## Calculated mean nearest-neighbour distance and density of crystals that contain selenium

Calculations with RPBE+D3 in VASP 6.6.1 provided the mean nearest-neighbour distance and density of 13 crystals that contain selenium, which are summarized in the table below. The mean atomic mass requires no calculation of the crystal. It is obtained from the formula alone.

| crystal | structure | mean atomic mass (u) | mean nearest-neighbour distance (Å) | density (g/cm³) |
|---|---|---|---|---|
| In2TeSe | R3m | 109.1 | 2.779 | 5.35 |
| HgSe | zinc blende | 139.8 | 2.696 | 7.70 |
| Hg4Se3S | P-43m | 133.9 | 2.629 | 7.63 |
| Hg2SeS | P-4m2 | 128.1 | 2.612 | 7.54 |
| In2SeS | Pmn2_1 | 85.2 | 2.605 | 5.39 |
| AlGaIn2Se6 | P-6m2 | 80.0 | 2.599 | 5.26 |
| Hg4SeS3 | P-43m | 122.2 | 2.595 | 7.45 |
| Li2Se | antifluorite | 31.0 | 2.562 | 2.98 |
| ZnSe | zinc blende | 72.2 | 2.461 | 5.22 |
| GaInCu2Se4 | I-4 | 78.4 | 2.443 | 5.60 |
| Al4SeS3 | P-3m1 | 35.4 | 2.360 | 2.58 |
| Al4SeS3 | P3m1 | 35.4 | 2.360 | 2.58 |
| Al4SeS3 | P-6m2 | 35.4 | 2.360 | 2.58 |

The mean atomic mass and the density tend to rise together: a higher mean atomic mass usually comes with a higher density. Against this trend, In2TeSe has a higher mean atomic mass than GaInCu2Se4 (109.1 u versus 78.4 u), and still the density of In2TeSe is lower: 5.35 g/cm³ against 5.60 g/cm³. Although the atoms of In2TeSe are heavier than those of GaInCu2Se4, In2TeSe is the less dense of the two. This follows from the volume per atom, which is 33.877 Å³ for In2TeSe and 23.272 Å³ for GaInCu2Se4. Since density is mean atomic mass over volume per atom, the larger volume outweighs the heavier atoms. A further exception appears for Al4SeS3 (P-3m1) and Li2Se. Here Al4SeS3 (P-3m1) has a higher mean atomic mass, 35.4 u compared with 31.0 u, but a density that is lower, 2.58 g/cm³ compared with 2.98 g/cm³. Al4SeS3 (P-3m1) has the heavier atoms, yet it is less dense than Li2Se. The explanation is the volume per atom: 22.805 Å³ for Al4SeS3 (P-3m1) and 17.270 Å³ for Li2Se. Dividing mass by volume, the larger volume of Al4SeS3 (P-3m1) gives it the lower density. If the table is split into the 4 crystals that contain mercury and the remainder, the mean density is 7.58 g/cm³ in the first group and 4.17 g/cm³ in the second.